Below, the table shows the density of states near the Fermi level, density and volume per atom of 15 crystals that contain gallium, as we calculate them with PBEsol in VASP 6.6.1.

| crystal | structure | DOS within 0.2 eV of the Fermi level (states/eV per atom) | density (g/cm³) | volume per atom (Å³) |
|---|---|---|---|---|
| Al2Ga | CdI2 type | 0.384 | 4.15 | 16.511 |
| Mn2GaCo4Si | R-3m | 0.378 | 8.41 | 10.940 |
| Ga3RuC4 | Immm | 0.176 | 6.56 | 11.334 |
| GaInSbN | Pmm2 | 0.282 | 6.40 | 20.761 |
| Cr3GaP | Pm-3m | 0.875 | 5.65 | 15.087 |
| Mg4GaBi | R-3m | 0.174 | 4.20 | 24.749 |
| Mn3Ga | Cmcm | 1.012 | 8.32 | 11.709 |
| Ga4As3 | R-3m | 0.415 | 6.33 | 18.879 |
| Ga3BiSbP | P3m1 | 0.098 | 5.94 | 26.613 |
| Zn3GaNi3Sb | Amm2 | 0.414 | 8.67 | 13.495 |
| Ga2Sb3As2P3 | R3m | 0.240 | 4.66 | 26.630 |
| Ga2Mo3 | P4/mbm | 0.746 | 9.52 | 14.909 |
| GaCo4Ni3 | P4/mmm | 1.235 | 9.33 | 10.715 |
| Ga2Se3 | C2/m | 0.090 | 5.55 | 22.520 |
| Ti4Ga2CN | P-3m1 | 0.412 | 5.69 | 13.016 |

Ga2Mo3 has the highest density in the table (9.52 g/cm³), and Al2Ga has the lowest density (4.15 g/cm³). Most crystals follow one pattern here: the larger the volume per atom, the lower the density. Compared with Al2Ga, Ga3BiSbP goes against the trend. It has a larger volume per atom, 26.613 Å³ instead of 16.511 Å³, and still its density of 5.94 g/cm³ is higher than the 4.15 g/cm³ of Al2Ga. Ga3BiSbP has the larger volume per atom, yet it is denser than Al2Ga. The reason is that its atoms are heavier on average, 95 u against 41 u. Since density is the mean atomic mass divided by the volume per atom, the heavier atoms more than make up for the extra room. The volume per atom is almost the same for Cr3GaP (15.087 Å³) and Ga2Mo3 (14.909 Å³). Their densities, 5.65 g/cm³ and 9.52 g/cm³, are clearly different.

Some of these crystals exist only on paper, and calculations like these do not reveal whether all of them can be made.